### Results for crystals that contain titanium: density, maximum atomic spin moment and volume per atom

For 6 crystals that contain titanium, the density, maximum atomic spin moment and volume per atom were calculated with r2SCAN in VASP and are given below. The mean atomic mass is not a result of the calculations. It follows from the formula.

| crystal | structure | density (g/cm³) | max. spin moment of an atom (μB) | volume per atom (Å³) | mean atomic mass (u) |
|---|---|---|---|---|---|
| TiZnCu2Te4 | Aem2 | 5.65 | 0.274 | 27.590 | 94 |
| TiCrCuS4 | Imma | 3.95 | 2.976 | 17.509 | 42 |
| TiV3Mo8 | P-4m2 | 8.18 | 1.261 | 16.372 | 81 |
| Ti2CrSiC4 | P3m1 | 3.90 | 2.149 | 11.911 | 28 |
| TiVO4 | Pnc2 | 4.52 | 1.021 | 9.959 | 27 |
| HfTi5Cr2N8 | I4/mmm | 6.76 | 2.729 | 9.727 | 40 |

In the table, HfTi5Cr2N8 has the smallest volume per atom, 9.727 Å³, and TiZnCu2Te4 the largest, 27.590 Å³. Where the volume per atom is larger, the mean atomic mass is usually higher too. Compare TiCrCuS4 and TiV3Mo8: volume per atom 17.509 Å³ and 16.372 Å³, mean atomic mass 42 u and 81 u. Despite the larger volume per atom, TiCrCuS4 has the lower mean atomic mass.